Films that contain selenium: calculated band gap, ionisation energy and electron affinity

Listed below are 9 films that contain selenium together with their band gap, ionisation energy and electron affinity, as calculated with PBE0@PBE using GPAW 26.7.0. Structural relaxation preceded these calculations and was performed with r2SCAN.

| crystal | crystal structure | film | band gap (eV) | ionisation energy (eV) | electron affinity (eV) |
|---|---|---|---|---|---|
| Rb2Se(110) | antifluorite | 23.0 Å | 3.1 | 4.4 | 1.3 |
| SrSe(110) | rock salt | 13.2 Å | 3.5 | 5.2 | 1.7 |
| CaSe(110) | rock salt | 12.5 Å | 3.7 | 5.4 | 1.7 |
| GeSnSeS(11-20) | R3m | 8.0 Å | 2.1 | 5.4 | 3.4 |
| Mg5Te3Se2(100) | C2/m | 18.3 Å | 2.5 | 6.0 | 3.4 |
| TlSe(101) | I4/mcm | 5.4 Å | 2.2 | 6.2 | 4.0 |
| Lu2Se3(010) | Immm | 8.3 Å | 3.2 | 6.4 | 3.2 |
| CdSe(110) | zinc blende | 8.6 Å | 2.8 | 6.7 | 3.8 |
| MgBeSe2(11-20) | P3m1 | 9.7 Å | 4.6 | 6.8 | 2.2 |

Among these crystals, MgBeSe2(11-20) has the largest band gap, at 4.6 eV, and GeSnSeS(11-20) the smallest, at 2.1 eV. The table shows a tendency for the electron affinity to be smaller in crystals whose band gap is larger. One counterexample is MgBeSe2(11-20), whose band gap of 4.6 eV is larger than that of Rb2Se(110) (3.1 eV). Its electron affinity of 2.2 eV is nevertheless larger than the 1.3 eV found for Rb2Se(110).